### The distance to the site's neighbours and maximum gap near the Fermi level of indium-doped crystals from calculation

Listed below are the distance to the site's neighbours and maximum gap near the Fermi level of 13 indium-doped crystals. All values were calculated with PBE in Quantum ESPRESSO.

| crystal | crystal structure | defect | mean distance to neighbours (Å) | max. gap near the Fermi level (eV) |
|---|---|---|---|---|
| Sr2TlAsI2 | P-6m2 | In-doped, +0.75% biaxial strain in the (0001) plane, cell of 24 atoms | 3.537 | 0.346 |
| CuAgHgI4 | P222 | In-doped, cell of 28 atoms | 3.006 | 0.868 |
| WTe2 | – | In-doped, sheet, cell of 36 atoms | 2.960 | 0.245 |
| WMoPb2O8 | I-4 | In-doped, cell of 24 atoms | 2.627 | 1.365 |
| ZnCd2S3 | P3m1 | In-doped, cell of 24 atoms | 2.564 | 0.970 |
| Zn2HgS3 | P6_3mc | In-doped, cell of 36 atoms | 2.517 | 0.317 |
| MgZrN2 | R-3m | In-doped, cell of 28 atoms | 2.323 | 1.169 |
| Li4ZnH3N3 | Imm2 | In-doped, cell of 44 atoms | 2.240 | 1.543 |
| ZnGa2O4 | spinel | In-doped, cell of 28 atoms | 2.158 | 2.046 |
| CdPtF6 | R-3 | In-doped, cell of 32 atoms | 2.133 | 1.046 |
| Ge2SiN4 | Cc | In-doped, cell of 28 atoms | 2.094 | 2.039 |
| CaAlF5 | C2/c | In-doped, cell of 28 atoms | 2.081 | 5.861 |
| Si3GeO8 | Cmmm | In-doped, cell of 24 atoms | 2.071 | 2.913 |

The crystals with a larger distance to the site's neighbours mostly have a smaller maximum gap near the Fermi level. In-doped Sr2TlAsI2 runs against this tendency: its distance to the site's neighbours is larger than that of In-doped WTe2 (3.537 Å vs. 2.960 Å), but its maximum gap near the Fermi level is larger (0.346 eV vs. 0.245 eV). In the table, the largest maximum gap near the Fermi level belongs to In-doped CaAlF5 (5.861 eV) and the smallest maximum gap near the Fermi level to In-doped WTe2 (0.245 eV).